I calculated the minimum direct gaps for 6 crystals of space group P2_1/c with PBE0@PBE, using GPAW, and list the results below. I took the structures from an earlier relaxation at the PBE+D3(BJ) level. The mean atomic mass needs no calculation. I derived it from the formula of each crystal.

```
crystal  mean atomic mass (u)  minimum direct gap (eV)
BiTeI                  154.49                      2.2
AuTeI                  150.49                      2.1
SbTeI                  125.42                      1.9
InTeI                  123.11                      2.3
AlH3O3                  11.14                      8.2
NaBH4O4                 10.18                      7.8
```

- The minimum direct gap is largest for AlH3O3 and smallest for SbTeI.
- On the whole, the mean atomic mass falls as the minimum direct gap rises, though not for every pair.
- BiTeI and SbTeI go against this: BiTeI has the larger minimum direct gap of the two (2.2 eV against 1.9 eV), yet its mean atomic mass is higher (154.49 u against 125.42 u).